Calculated densities of states near the Fermi level for crystals of space group P4/mmm that contain oxygen

The table below lists densities of states near the Fermi level for 9 crystals of space group P4/mmm that contain oxygen, calculated with PBE+rVV10L in VASP. Before these calculations, all structures were relaxed with PBE. The mean atomic masses were worked out from the formulas alone.

| crystal | mean atomic mass (u) | DOS within 0.2 eV of the Fermi level (states/eV per atom) |
|---|---|---|
| Ca2LiGaO4 | 27.60 | 0.19 |
| Ca2LiInO4 | 33.24 | 0.12 |
| La2AlBiO6 | 60.98 | 0.55 |
| La2AlFeO6 | 45.66 | 0.27 |
| Sr2TiNbO6 | 41.20 | 0.20 |
| Sr2TiTaO6 | 50.01 | 0.22 |
| Sr2NbFeO6 | 42.00 | 0.28 |
| Sr2NbRuO6 | 46.52 | 0.24 |
| La2AlRuO6 | 50.19 | 0.29 |

The highest density of states near the Fermi level in the table belongs to La2AlBiO6 (0.55 states/eV per atom), the lowest to Ca2LiInO4 (0.12 states/eV per atom). Crystals with a higher density of states near the Fermi level tend to have a higher mean atomic mass as well, though not in every case. For Sr2NbFeO6 and Sr2TiTaO6 the order is different: Sr2NbFeO6 has the higher density of states near the Fermi level (0.28 states/eV per atom versus 0.22 states/eV per atom), while its mean atomic mass (42.00 u) is lower than that of Sr2TiTaO6 (50.01 u). Taking the 3 crystals that contain lanthanum separately, their mean density of states near the Fermi level comes to 0.37 states/eV per atom, while the others average 0.21 states/eV per atom.